The table below gives the formation energy, volume per atom and band gap of 14 crystals that contain selenium, as calculated with r2SCAN in VASP. No calculation was needed for the mean atomic mass, since it follows from the formula.

\begin{tabular}{lrrrrr}
\hline
crystal & structure & formation energy (eV/atom) & volume per atom (Å³) & mean atomic mass (u) & band gap (eV) \\
\hline
Cu3AsSe4 & P-43m & -0.194 & 21.47 & 72.68 & 0.0 \\
Ba2NiCu2Se2O2 & I4/mmm & -1.489 & 18.38 & 72.27 & 0.0 \\
LiSiBSe4 & I-4 & -0.603 & 21.81 & 51.67 & 3.0 \\
Ge4SeS3 & C2/m & -0.140 & 20.21 & 58.21 & 0.0 \\
Mg3Pb3Se4S2 & P4mm & -0.990 & 24.71 & 89.54 & 1.3 \\
K2SeOF4 & Cmcm & -2.299 & 16.14 & 31.14 & 5.6 \\
TiSe & CsCl type & -0.950 & 16.39 & 63.42 & 0.0 \\
Zn6Te4SeS & P3 & -0.645 & 25.93 & 84.48 & 1.3 \\
Cs2PbSe3 & C2/m & -0.953 & 42.25 & 118.32 & 1.3 \\
SnPbSeS & P4/mmm & -0.528 & 27.05 & 109.24 & 0.0 \\
Hg2SeS & P3m1 & -0.208 & 27.91 & 128.05 & 0.0 \\
Cd2HgSeS2 & Imm2 & -0.589 & 26.79 & 94.75 & 0.7 \\
In2CuAgTe2Se2 & C2 & -0.442 & 29.10 & 101.77 & 0.2 \\
Ga2Te2Se & Cc & -0.500 & 30.08 & 94.72 & 1.6 \\
\hline
\end{tabular}

A tendency can be seen for the mean atomic mass to be higher where the volume per atom is larger. An exception is seen with LiSiBSe4 and Ba2NiCu2Se2O2: LiSiBSe4 has the larger volume per atom (21.81 Å³ against 18.38 Å³), yet its mean atomic mass (51.67 u) is lower than that of Ba2NiCu2Se2O2 (72.27 u).